For 7 crystals of space group Fd-3m, the table reports the formation energy, maximum atomic spin moment and volume per atom. These are calculated values: VASP was used with PBE+U throughout. The mean atomic mass needs no calculation. It is given by the formula of each crystal.

```
crystal    mean atomic mass (u)  formation energy (eV/atom)  max. spin moment of an atom (μB)  volume per atom (Å³)
Mn2Ni2OF6                 32.48                      −2.400                              4.68                 11.88
NaGdTe2                  108.86                      −1.521                              6.88                 32.55
Mn2Sb2O7                  42.31                      −1.946                              4.66                 12.37
Ni2Hg2OF6                 58.96                      −1.908                              1.84                 13.19
Gd2Ti2O7                  47.48                      −3.724                              6.84                 12.29
Gd2Sn2O7                  60.36                      −2.985                              6.84                 13.51
Co2Sb2O7                  43.03                      −1.585                              2.77                 11.93
```

Crystals with a larger volume per atom mostly have a higher mean atomic mass as well, though not in every case. Compare Mn2Sb2O7 with Gd2Ti2O7. Although Mn2Sb2O7 has the larger volume per atom (12.37 Å³, against 12.29 Å³ for Gd2Ti2O7), its mean atomic mass of 42.31 u is lower than the 47.48 u of Gd2Ti2O7. Averaged over the 3 crystals that contain gadolinium, the volume per atom is 19.45 Å³. For the remaining crystals the mean is 12.34 Å³. Of all crystals in the table, NaGdTe2 has the largest volume per atom (32.55 Å³) and Mn2Ni2OF6 the smallest (11.88 Å³).